Table of effective hole mass, minimum direct gap and effective electron mass for crystals that contain copper

For 12 crystals that contain copper I calculated the effective hole mass, minimum direct gap and effective electron mass with PBEsol, using GPAW 26.7.0. The results are in the table below. All structures come from an earlier relaxation with r2SCAN. Mean atomic masses are not from the calculations but from the formulas.

```
crystal        structure  hole mass (mₑ)  minimum direct gap (eV)  electron mass (mₑ)  mean atomic mass (u)
Zn2AlCuS4          I-42m           0.595                      1.6               0.182                  43.7
CaCu2SiSeS3           Cm           0.690                      1.7               0.242                  46.3
CuBSeS               P-4           0.582                      1.7               0.496                  46.3
ZnCu2SiSeS3           Cm           0.473                      0.9               0.167                  49.5
AlCuSeS              P-4           0.531                      1.3               0.156                  50.4
VCu3SeS3             R3m           0.667                      1.3               1.555                  52.1
ScCuSeS             Pmm2           1.135                      1.6               0.978                  54.9
MgCu2SiSe3S           Cm           0.383                      0.9               0.134                  56.1
GaCuSeS              P-4           0.221                      0.4               0.071                  61.1
Ga2CuAuS4            I-4           0.224                      0.3               0.073                  66.0
TiCdCu2Se4         I-42m           1.574                      0.6               0.813                  75.4
CuI          zinc blende           0.376                      0.8               0.123                  95.2
```

The largest effective electron mass in the table belongs to VCu3SeS3 (1.555 mₑ), the smallest to GaCuSeS (0.071 mₑ). Where the effective electron mass is larger, the effective hole mass is usually larger too. One exception is VCu3SeS3: its effective electron mass is larger than that of TiCdCu2Se4 (1.555 mₑ against 0.813 mₑ), yet its effective hole mass is smaller (0.667 mₑ against 1.574 mₑ).